Below are 11 crystals of space group P3m1 that contain phosphorus. The columns give their minimum direct gap, elastic constant C13 and bulk modulus. These values come from PBEsol calculations in the unnamed code.

```
crystal     minimum direct gap (eV)  C13 (GPa)  bulk modulus (GPa)
Al3As2P                       2.123         41                  77
Al2InAsP2                     1.604         41                  75
B3SbAsP                       1.469         42                 132
Al3Ga2InP6                    1.085         41                  82
AlGa5As2P4                    0.881         31                  73
Ga5InP6                       0.843         37                  80
AlGa5As5P                     0.649         31                  72
Ga6As5P                       0.571         30                  72
Al2InSbP2                     0.509         37                  66
In4AsP3                       0.278         35                  64
AlGaSbP                       0.245         31                  66
```

The highest bulk modulus belongs to B3SbAsP, with 132 GPa. The lowest belongs to In4AsP3, with 64 GPa. Crystals with a larger minimum direct gap mostly have a higher bulk modulus as well. This is a tendency, not a strict rule. Compare Al3As2P with B3SbAsP. The minimum direct gap is larger for Al3As2P, at 2.123 eV against 1.469 eV. The bulk modulus of Al3As2P, 77 GPa, is nevertheless lower than that of B3SbAsP, 132 GPa.